## Results for films with (110) faces that contain selenium: surface energy, mean nearest-neighbour distance and band gap

Listed are 6 films with (110) faces that contain selenium with their surface energy, mean nearest-neighbour distance and band gap, each calculated with r2SCAN+D3(BJ)-ATM in the unnamed plane-wave code.

```
crystal        crystal structure    film  surface energy (J/m²)  mean nearest-neighbour distance (Å)  band gap (eV)
Sc5As4Se(110)               I4/m  12.1 Å                  1.398                                 2.61           0.00
InAgSe2(110)               I-42d   8.6 Å                  0.444                                 2.56           1.45
AlCuSe2(110)               I-42d   8.0 Å                  0.600                                 2.35           1.70
Rb2Se(110)          antifluorite  17.2 Å                  0.294                                 3.41           2.01
CuBSe2(110)                I-42d   3.7 Å                  0.343                                 2.05           2.16
Bi2SeO6(110)                Ccce   5.3 Å                  0.356                                 1.86           3.52
```

At the extremes of band gap stand Bi2SeO6(110) with 3.52 eV and Sc5As4Se(110) with 0.00 eV. A higher surface energy mostly goes with a smaller band gap. An exception is Bi2SeO6(110): its surface energy is higher than that of Rb2Se(110) (0.356 J/m² against 0.294 J/m²), yet its band gap is larger (3.52 eV against 2.01 eV).